## Defect formation energy, maximum shift of a host atom and outward shift of the neighbours of point defects in crystals that contain arsenic

I calculated the defect formation energy, maximum shift of a host atom and outward shift of the neighbours of 10 point defects in crystals that contain arsenic with PBE, using VASP, and the values are collected in the table below.

| crystal | crystal structure | defect | defect formation energy (eV) | max. shift of a host atom (Å) | mean outward shift of neighbours (Å) |
|---|---|---|---|---|---|
| Ga3AlAs4 | P3m1 | Al-on-Ga antisite (site 2 of 3), cell of 32 atoms | -0.28 | 0.009 | -0.01 |
| Al3In3As5P | Pmm2 | As-on-In antisite (site 2 of 3), cell of 24 atoms | 1.56 | 0.023 | -0.01 |
| Ga3Sb2As | P3m1 | Ga-on-As antisite, cell of 24 atoms | 1.34 | 0.066 | -0.05 |
| In6As5P | P3m1 | P-on-As antisite (site 2 of 5), cell of 36 atoms | 0.03 | 0.074 | -0.07 |
| Al4SbAsP2 | R3m | As-on-Al antisite (next to 4 P), cell of 32 atoms | 2.29 | 0.146 | 0.11 |
| BaSrCd4As4 | P-3m1 | Cd-on-As antisite (4-fold site), cell of 30 atoms | 2.40 | 0.160 | 0.09 |
| AlGaIn2As4 | Pmm2 | Al vacancy, cell of 31 atoms | 3.64 | 0.230 | -0.20 |
| Al3AsP2 | Cm | P vacancy (site 4 of 4), cell of 23 atoms | 4.08 | 0.399 | -0.12 |
| SrNi2As2 | I4/mmm | As vacancy, +1.2% biaxial strain in the (001) plane, cell of 24 atoms | 1.74 | 0.572 | 0.56 |
| Ga6Sb2As3P | P3m1 | As vacancy (site 1 of 3), cell of 35 atoms | 2.17 | 2.505 | -0.64 |

The spread in defect formation energy is set by the P vacancy in Al3AsP2, at 4.08 eV, and the Al-on-Ga antisite in Ga3AlAs4, at -0.28 eV. Where the maximum shift of a host atom is larger, the defect formation energy is mostly higher as well. An exception I noticed is the As vacancy in SrNi2As2: its maximum shift of a host atom of 0.572 Å is above the 0.160 Å of the Cd-on-As antisite in BaSrCd4As4, but its defect formation energy, 1.74 eV, is lower than the 2.40 eV I get for the Cd-on-As antisite in BaSrCd4As4. The As vacancy in Ga6Sb2As3P and the Al vacancy in AlGaIn2As4 likewise do not fit. Although the maximum shift of a host atom of the As vacancy in Ga6Sb2As3P is larger (2.505 Å versus 0.230 Å), the As vacancy in Ga6Sb2As3P has a defect formation energy of 2.17 eV, which is lower than the 3.64 eV I got for the Al vacancy in AlGaIn2As4. These are neutral defects, with energies referred to the pure elements for the atoms added or removed.